**Calculated Poisson's ratio, volume per atom and elastic constant C11 of crystals that contain chlorine**

For 8 crystals that contain chlorine, the Poisson's ratio, volume per atom and elastic constant C11 were calculated with SevenNet-0 using SevenNet 0.13.0, and the results are collected below. Unlike the calculated columns, the mean atomic mass comes from the formula.

| crystal | structure | Poisson's ratio | mean atomic mass (u) | volume per atom (Å³) | C11 (GPa) |
|---|---|---|---|---|---|
| Ca2ZnCl2O2 | I4/mmm | 0.284 | 35 | 16.79 | 142.0 |
| ZrTaCl6 | Fm-3m | 0.258 | 61 | 30.27 | 97.1 |
| HfNbCl6 | Fm-3m | 0.309 | 61 | 30.22 | 93.0 |
| Cs4TiGeCl12 | R-3m | 0.369 | 60 | 33.10 | 13.0 |
| CsCdCl3 | cubic perovskite | 0.328 | 70 | 30.48 | 51.3 |
| Na2Hf3Cl8 | R-3m | 0.319 | 67 | 23.21 | 80.2 |
| SrCl2 | fluorite | 0.319 | 53 | 29.21 | 70.8 |
| RbZn2BCl2O3 | R32 | 0.313 | 38 | 22.52 | 77.5 |

ZrTaCl6 sits at the bottom of the Poisson's ratio range with 0.258, and Cs4TiGeCl12 at the top with 0.369. The elastic constant C11 is usually lower where the Poisson's ratio is higher. Compared with ZrTaCl6, Ca2ZnCl2O2 has a higher Poisson's ratio (0.284 versus 0.258) and yet a higher elastic constant C11 (142.0 GPa versus 97.1 GPa).